Bulk modulus and volume per atom for a set of crystals of two elements

In the following table, 10 crystals of two elements are compared by their bulk modulus and volume per atom, each value calculated with PET-MAD-S 1.6 in UPET 0.3.1.

| crystal | structure | bulk modulus (GPa) | volume per atom (Å³) |
|---|---|---|---|
| Cu3W4 | P6/mmm | 226.3 | 13.94 |
| Mg3Cu5 | Amm2 | 82.5 | 14.29 |
| SrPt2 | cubic Laves | 120.2 | 19.96 |
| Si5Sn | Amm2 | 76.8 | 22.32 |
| AgSe | zinc blende | 58.9 | 25.67 |
| CdSe | P6_3/mmc | 52.5 | 27.43 |
| SnSb | rock salt | 57.2 | 28.70 |
| PbSe | rock salt | 47.4 | 29.60 |
| SnSb7 | R-3 | 37.0 | 30.34 |
| SrIn2 | P6/mmm | 33.9 | 31.58 |

In most cases, a crystal with a higher bulk modulus has a smaller volume per atom. SrPt2 and Mg3Cu5 run against this tendency: the bulk modulus of SrPt2 is higher (120.2 GPa against 82.5 GPa), yet its volume per atom is larger (19.96 Å³ against 14.29 Å³). Among these crystals, the highest bulk modulus belongs to Cu3W4 (226.3 GPa) and the lowest bulk modulus to SrIn2 (33.9 GPa).